## Minimum direct gaps across crystals of space group P4mm that contain sulfur

Below are HSE06@PBE values of minimum direct gaps for 7 crystals of space group P4mm that contain sulfur, obtained with GPAW. The calculations use structures previously relaxed with PBEsol. The column of mean atomic mass follows directly from each formula.

| crystal | minimum direct gap (eV) | mean atomic mass (u) |
|---|---|---|
| Li2Mg2CS | 2.1 | 17.8 |
| Na2Mg2CS | 1.6 | 23.1 |
| WSO6 | 3.2 | 39.0 |
| Mg2ZnCdS4 | 2.4 | 44.3 |
| Mg2Ag2CS | 1.1 | 51.4 |
| SrHfS3 | 2.2 | 72.5 |
| BaHfS3 | 1.9 | 82.4 |

The mean atomic mass appears unrelated to the minimum direct gap within this set.